**Computed lattice parameter c, mean nearest-neighbour distance and band gap for a set of crystals with the wurtzite structure**

Here the lattice parameter c, mean nearest-neighbour distance and band gap of 9 crystals with the wurtzite structure are shown. Each value was calculated in VASP 6.6.1, with LAK as the method.

| crystal | c (Å) | mean nearest-neighbour distance (Å) | band gap (eV) |
|---|---|---|---|
| SiGe | 6.51 | 2.42 | 1.06 |
| GeC | 5.37 | 2.00 | 3.09 |
| MgSe | 6.86 | 2.58 | 3.73 |
| MgS | 6.48 | 2.45 | 4.59 |
| AlSb | 7.28 | 2.71 | 1.44 |
| SiSn | 7.09 | 2.64 | 0.74 |
| BP | 5.31 | 1.97 | 1.67 |
| BAs | 5.63 | 2.09 | 1.70 |
| MgTe | 7.54 | 2.82 | 3.22 |

If the lattice parameter c and the band gap of the crystals are compared, no clear pattern is found. A mean band gap of 3.85 eV is found for the 3 crystals that contain magnesium, and one of 1.62 eV for all the others.